**The Poisson's ratio, volume per atom, Debye temperature and Young's modulus of crystals that contain gallium**

We computed the Poisson's ratio, volume per atom, Debye temperature and Young's modulus of 9 crystals that contain gallium at the PBEsol level in the unnamed plane-wave code, and the table gathers the values.

```
crystal,structure,Poisson's ratio,volume per atom (Å³),elastic Debye temperature (K),Young's modulus (GPa)
AlGa2In2Sb5,I-4m2,0.27,31.0,229,64.83
AlGa3In2N6,P3m1,0.29,12.5,520,207.02
GaIn3Sb2As2,P-4m2,0.30,29.9,216,59.16
Al2GaCd3Bi3Te3,Cm,0.31,32.9,178,47.63
GaInO3,R3c,0.31,11.0,491,198.36
CaZn3Ga,I4mm,0.31,18.3,281,72.03
GaIn5N6,P31m,0.32,14.7,402,157.64
Gd3GaO6,R3,0.33,13.3,368,144.26
GaRu3Ge2,P6/mmm,0.37,16.4,317,138.47
```

The volume per atom ranges from 11.0 Å³ for GaInO3 to 32.9 Å³ for Al2GaCd3Bi3Te3. Broadly, where the Young's modulus is higher, the volume per atom is smaller. One exception is given by AlGa2In2Sb5 and GaIn3Sb2As2: the Young's modulus is higher for AlGa2In2Sb5 (64.83 GPa) than for GaIn3Sb2As2 (59.16 GPa), while the volume per atom is larger for AlGa2In2Sb5 (31.0 Å³) than for GaIn3Sb2As2 (29.9 Å³). Splitting the table, we find a mean volume per atom of 25.5 Å³ for the 3 crystals that contain aluminium and of 17.3 Å³ for all others.